**A survey of band gap, ionisation energy and electron affinity in films that contain phosphorus**

For 12 films that contain phosphorus, the band gap, ionisation energy and electron affinity were calculated with HSE06, using VASP. The results are collected in the table that follows. The crystal structures used here had previously been relaxed with PBEsol.

| crystal | crystal structure | film | band gap (eV) | ionisation energy (eV) | electron affinity (eV) |
|---|---|---|---|---|---|
| NaLi5P2(11-20) | P3m1 | 10.8 Å | 1.8 | 3.8 | 1.998 |
| KZnP(11-20) | – | 8 Å, K at the surface | 2.2 | 4.3 | 2.085 |
| InP(10-10) | wurtzite | 3.6 Å | 2.5 | 5.7 | 3.153 |
| Al2PN(11-20) | P3m1 | 6.9 Å | 2.4 | 5.8 | 3.397 |
| AlGa4P5(11-20) | R3m | 7.7 Å | 1.9 | 5.9 | 3.963 |
| Al2SbP(11-20) | R3m | 8.2 Å | 1.5 | 5.5 | 4.052 |
| GaBP2(11-20) | P3m1 | 3.5 Å | 2.0 | 6.0 | 4.057 |
| AlBP2(11-20) | R3m | 7.0 Å | 1.5 | 5.8 | 4.336 |
| Al2AsP(11-20) | R3m | 13.8 Å | 1.6 | 5.9 | 4.389 |
| PtP2(001) | Pa-3 | 5.7 Å | 1.0 | 5.8 | 4.784 |
| BP(110) | zinc blende | 14.4 Å | 1.1 | 6.0 | 4.834 |
| Al3As2P(100) | I-4m2 | 5.9 Å | 0.9 | 5.9 | 4.972 |

The electron affinity ranges from 1.998 eV for NaLi5P2(11-20) to 4.972 eV for Al3As2P(100). The table points to an inverse tendency: the band gap mostly declines as the electron affinity grows. One departure from the rule concerns Al2PN(11-20) and NaLi5P2(11-20). Although Al2PN(11-20) has the larger electron affinity (3.397 eV, compared with 1.998 eV), its band gap of 2.4 eV is larger than the 1.8 eV of NaLi5P2(11-20).